## Values of degree of spin polarisation near the Fermi level and net spin moment per atom for crystals that contain gallium

We calculated degree of spin polarisation near the Fermi level and net spin moment per atom for 7 crystals that contain gallium. The method was r2SCAN+rVV10 and the program was VASP. The results are collected in the table below. These results rest on structures relaxed with PBE, which is another method than the one used here.

| crystal | degree of spin polarisation (%) | net moment per atom (μB) |
|---|---|---|
| Cr6GaBi (P-6m2) | 47 | 0.2 |
| Mn2Al2GaSi (P4mm) | 14 | 0.7 |
| Mn2Al2GaGe (P4mm) | 17 | 0.7 |
| Mn2Al2GaPb (P4mm) | 32 | 1.0 |
| MnGa (P2_13) | 67 | 1.6 |
| GaFe6Bi (P-6m2) | 38 | 2.0 |
| Mn6GaBi (P-6m2) | 26 | 2.3 |

The degree of spin polarisation near the Fermi level and the net spin moment per atom show no clear relation in this table. For the degree of spin polarisation near the Fermi level, a mean of 21 % holds for the 3 crystals that contain aluminium, and a mean of 44 % for the others.